Density of states near the Fermi level and product of resistivity and mean free path across crystals of three elements

This page collects the calculated density of states near the Fermi level and product of resistivity and mean free path of 13 crystals of three elements, obtained with LDA in SIESTA 5.4.2. Structures come from an earlier relaxation with PBEsol. The mean atomic mass column is derived from the formula, not computed.

\begin{tabular}{lrrr}
\hline
crystal & DOS within 0.2 eV of the Fermi level (states/eV per atom) & resistivity × mean free path (×10⁻¹⁶ Ω m²) & mean atomic mass (u) \\
\hline
MoSiC2 (P-4m2) & 0.662 & 8.03 & 37.0 \\
TaNbMo2 (Cmmm) & 0.634 & 6.86 & 116.4 \\
NbSiC2 (P-4m2) & 0.633 & 10.07 & 36.3 \\
WMoN2 (Pmm2) & 0.518 & 6.17 & 77.0 \\
TaSiC2 (P-4m2) & 0.511 & 10.80 & 58.3 \\
NbSiC2 (R3m) & 0.460 & 13.63 & 36.3 \\
NbWMo2 (Cmmm) & 0.451 & 8.35 & 117.2 \\
NbMoN2 (Pmm2) & 0.382 & 10.55 & 54.2 \\
Li2MgTl (Heusler) & 0.306 & 11.17 & 60.6 \\
TaSiC2 (R-3m) & 0.263 & 10.50 & 58.3 \\
Li2MgPb (Heusler) & 0.243 & 17.66 & 61.3 \\
WSiGe (I4mm) & 0.169 & 42.33 & 94.9 \\
MoSiGe (I4mm) & 0.135 & 52.23 & 65.6 \\
\hline
\end{tabular}

MoSiGe tops the table in product of resistivity and mean free path with 52.23 ×10⁻¹⁶ Ω m², while WMoN2 is at the bottom with 6.17 ×10⁻¹⁶ Ω m². Product of resistivity and mean free path and density of states near the Fermi level mostly run opposite: a larger product of resistivity and mean free path usually comes with a lower density of states near the Fermi level. NbSiC2 (R3m) and TaSiC2 (R-3m) are an exception. With 13.63 ×10⁻¹⁶ Ω m² against 10.50 ×10⁻¹⁶ Ω m², NbSiC2 (R3m) has the larger product of resistivity and mean free path, yet its density of states near the Fermi level of 0.460 states/eV per atom is higher than the 0.263 states/eV per atom of TaSiC2 (R-3m).